## Table of crystals of space group Cmmm that contain selenium: density and volume per atom

Below, the density and volume per atom of 13 crystals of space group Cmmm that contain selenium are shown. These values were obtained from PET-OMAD-S calculations in UPET. The mean atomic mass is fixed by the formula. It is not obtained from the calculations.

| crystal | density (g/cm³) | volume per atom (Å³) | mean atomic mass (u) |
|---|---|---|---|
| W2MoSe9 | 5.172 | 31.4 | 98 |
| WMoSe6 | 4.984 | 31.4 | 94 |
| SnPb3Se4 | 7.850 | 27.9 | 132 |
| ZrSnSe4 | 5.498 | 26.5 | 88 |
| NbSbSe4 | 5.598 | 26.2 | 88 |
| TeSe3 | 6.357 | 23.8 | 91 |
| Mg3ZnTe2Se2 | 5.066 | 22.6 | 69 |
| Ta3WSe8 | 8.514 | 22.1 | 113 |
| AlWSe4 | 6.667 | 21.9 | 88 |
| RuGeSe4 | 6.272 | 21.6 | 82 |
| Mg3ZnSe4 | 4.767 | 19.8 | 57 |
| Mg3ZnSe2S2 | 4.046 | 18.5 | 45 |
| MoSe2O9 | 4.239 | 13.0 | 33 |

Averaged over the 4 crystals that contain tungsten, the volume per atom is 26.7 Å³. Averaged over the others, it is 22.2 Å³. Crystals with a larger volume per atom mostly have a higher mean atomic mass as well. This is a tendency, not a strict rule. Against this tendency, the mean atomic mass of ZrSnSe4 (88 u) is lower than that of Ta3WSe8 (113 u), although ZrSnSe4 has a larger volume per atom (26.5 Å³ against 22.1 Å³).